**Density, formation energy and volume per atom of crystals of space group Pm: calculated values**

For each of 7 crystals of space group Pm, the density, formation energy and volume per atom were calculated with PET-MAD-S 1.6 using UPET 0.3.1 and are given in the table below.

```json
[
  {"crystal": "Al2GaInSb4", "density (g/cm³)": 4.9, "formation energy (eV/atom)": -0.227, "volume per atom (Å³)": 30.7},
  {"crystal": "HfTa3Si2Ge2", "density (g/cm³)": 12.0, "formation energy (eV/atom)": -0.397, "volume per atom (Å³)": 16.0},
  {"crystal": "Al2GaIn3As4P2", "density (g/cm³)": 4.7, "formation energy (eV/atom)": -0.457, "volume per atom (Å³)": 24.7},
  {"crystal": "Si5Ge3SnC3", "density (g/cm³)": 4.3, "formation energy (eV/atom)": 0.296, "volume per atom (Å³)": 16.4},
  {"crystal": "Si8GeC3", "density (g/cm³)": 3.0, "formation energy (eV/atom)": 0.456, "volume per atom (Å³)": 15.2},
  {"crystal": "Y4AlGaIn4N10", "density (g/cm³)": 6.9, "formation energy (eV/atom)": -0.873, "volume per atom (Å³)": 12.7},
  {"crystal": "Si11Ge5", "density (g/cm³)": 3.3, "formation energy (eV/atom)": 0.018, "volume per atom (Å³)": 20.9}
]
```

The extremes of formation energy are 0.456 eV/atom for Si8GeC3 and -0.873 eV/atom for Y4AlGaIn4N10. Most crystals with a higher formation energy show a lower density. Compare Al2GaInSb4 and Al2GaIn3As4P2. The formation energy is -0.227 eV/atom for Al2GaInSb4 and -0.457 eV/atom for Al2GaIn3As4P2, and the density is 4.9 g/cm³ for Al2GaInSb4 and 4.7 g/cm³ for Al2GaIn3As4P2. The crystal with the higher formation energy thus has the higher density, against the tendency.